All values in the table are calculated results: the density of states near the Fermi level, Young's modulus and elastic constant C44 of 10 crystals of three elements, obtained with PBEsol in VASP.

| crystal | DOS within 0.2 eV of the Fermi level (states/eV per atom) | Young's modulus (GPa) | C44 (GPa) |
|---|---|---|---|
| VWSi (half-Heusler) | 0.86 | 24.67 | 18 |
| Ni2AgGe (Heusler) | 0.58 | 30.12 | 17 |
| In2CuAu (P-3m1) | 0.42 | 51.10 | 37 |
| LiMgSb (P4/nmm) | 0.18 | 65.98 | 32 |
| Cd2SeS (R-3m) | 0.23 | 88.20 | 38 |
| MnNi2Sn (Heusler) | 0.65 | 112.95 | 92 |
| LuOs2Si2 (I4/mmm) | 0.58 | 221.58 | 81 |
| Hf3SiN4 (Pm-3m) | 0.29 | 313.33 | 85 |
| ZrVC2 (P4/mmm) | 0.47 | 442.66 | 164 |
| CrMoN2 (P-3m1) | 0.65 | 617.25 | 289 |

The highest density of states near the Fermi level we found belongs to VWSi, at 0.86 states/eV per atom. The lowest belongs to LiMgSb, at 0.18 states/eV per atom. Comparing the elastic constant C44 with the density of states near the Fermi level does not show a clear pattern for these crystals.